### Log entry: density, mean nearest-neighbour distance and formation energy of crystals of space group Cmmm

This entry collects density, mean nearest-neighbour distance and formation energy of 18 crystals of space group Cmmm. We calculated everything with PBE, using VASP. For the mean atomic mass, the formula is all we need, so it isn't a result of the calculations.

| crystal | density (g/cm³) | mean nearest-neighbour distance (Å) | formation energy (eV/atom) | mean atomic mass (u) |
|---|---|---|---|---|
| TiSiO4 | 4.14 | 1.84 | −2.78 | 23 |
| TaNbO5 | 4.37 | 1.92 | −2.68 | 51 |
| Nb3O8 | 4.95 | 1.96 | −2.47 | 37 |
| ZrTi2NbB8 | 5.51 | 1.98 | −0.96 | 31 |
| TaCrO4 | 7.41 | 2.00 | −2.46 | 49 |
| V8N5 | 6.05 | 2.01 | −0.93 | 37 |
| TaInO4 | 7.78 | 2.02 | −2.32 | 60 |
| La2Al3BiO9 | 7.15 | 2.06 | −2.88 | 47 |
| ZrHf2TiN4 | 10.14 | 2.22 | −1.74 | 69 |
| ZrHf5C2N4 | 12.22 | 2.27 | −1.55 | 89 |
| LaSc3N4 | 5.13 | 2.32 | −1.58 | 41 |
| SrCaFe4As4 | 6.18 | 2.49 | −0.53 | 65 |
| CeNi4Pb | 9.86 | 2.54 | −0.20 | 97 |
| CuRh | 10.29 | 2.59 | 0.14 | 83 |
| ZrHfSe4 | 6.08 | 2.64 | −1.20 | 98 |
| YGa2Pd | 6.97 | 2.66 | −0.74 | 84 |
| TiTa3Ru4 | 13.22 | 2.69 | −0.42 | 124 |
| In3Ni2Au | 9.40 | 2.69 | −0.19 | 110 |

There is a general tendency for a higher mean atomic mass to come with a larger mean nearest-neighbour distance. TaNbO5 and V8N5 don't fit this. The mean atomic mass of TaNbO5 is higher (51 u vs. 37 u), but its mean nearest-neighbour distance of 1.92 Å is smaller than the 2.01 Å of V8N5. Keep in mind that these calculations say nothing about whether every crystal here can actually be made. Some exist only on paper.